Below are 15 crystals of space group Cmmm. The columns give their formation energy and mean nearest-neighbour distance. These values come from PBEsol calculations in the unnamed plane-wave code. The mean atomic mass does not come from the calculations. The formula fixes it.

| crystal | formation energy (eV/atom) | mean nearest-neighbour distance (Å) | mean atomic mass (u) |
|---|---|---|---|
| CuAu3 | 0.0093 | 2.79 | 164 |
| Y2AlGaPt8 | -0.9227 | 2.63 | 153 |
| Y2AlGaPd8 | -0.8061 | 2.61 | 94 |
| Ta5B6 | -0.8480 | 2.09 | 88 |
| VAsBr | -0.3156 | 2.44 | 69 |
| Y2AlGaNi8 | -0.5137 | 2.48 | 62 |
| NaTa2O5 | -2.6580 | 2.07 | 58 |
| Al7Ir | -0.2263 | 2.73 | 48 |
| Li2CdCo6Si3 | -0.2867 | 2.37 | 47 |
| TiNbS4 | -1.1142 | 2.38 | 45 |
| NbAl6Mo | -0.3506 | 2.67 | 44 |
| Al14NiPt | -0.1923 | 2.72 | 39 |
| Li7Sn2 | -0.4026 | 2.72 | 32 |
| MgZnO2 | -2.0366 | 1.95 | 30 |
| Mg3ZnO4 | -2.4200 | 2.10 | 25 |

Of all crystals here, CuAu3 has the largest mean nearest-neighbour distance. Its value is 2.79 Å. The smallest mean nearest-neighbour distance is that of MgZnO2, at 1.95 Å. The formation energy mostly grows with the mean nearest-neighbour distance. A few crystals may break this pattern. An exception: Y2AlGaPt8 has a mean nearest-neighbour distance of 2.63 Å, above the 2.37 Å of Li2CdCo6Si3. Its formation energy, -0.9227 eV/atom, is lower than the -0.2867 eV/atom of Li2CdCo6Si3. In the series Y2AlGaNi8 2.48 Å, Y2AlGaPd8 2.61 Å, Y2AlGaPt8 2.63 Å, one element moves down its group. The mean nearest-neighbour distance increases every time.